These 10 crystals that contain zinc are listed with their density, volume per atom, band gap and Young's modulus, which we calculated with AM05 in VASP 6.6.1.

```
crystal,structure,density (g/cm³),volume per atom (Å³),band gap (eV),Young's modulus (GPa)
Zn2NiCu,Pmmm,8.8,11.908,0.0,134.98
ZnCu,CsCl type,8.7,12.361,0.0,105.55
Zn3CdTe4,P-43m,5.7,29.749,1.0,53.70
ZnO,zinc blende,5.7,11.907,0.7,110.98
Zn3Te2Se,P3m1,5.6,26.331,0.6,65.29
ZnSe,zinc blende,5.3,22.581,1.3,76.05
Zn2SO,P-4m2,4.9,15.284,0.6,96.95
Zn2SeS,P-4m2,4.8,20.939,1.6,82.39
ZnS,zinc blende,4.2,19.402,2.2,91.39
ZnS,wurtzite,4.2,19.406,2.2,89.91
```

As the Young's modulus goes up, the volume per atom mostly goes down. Take Zn2NiCu and ZnO: the Young's modulus is higher for Zn2NiCu (134.98 GPa against 110.98 GPa), but the volume per atom is larger (11.908 Å³ against 11.907 Å³).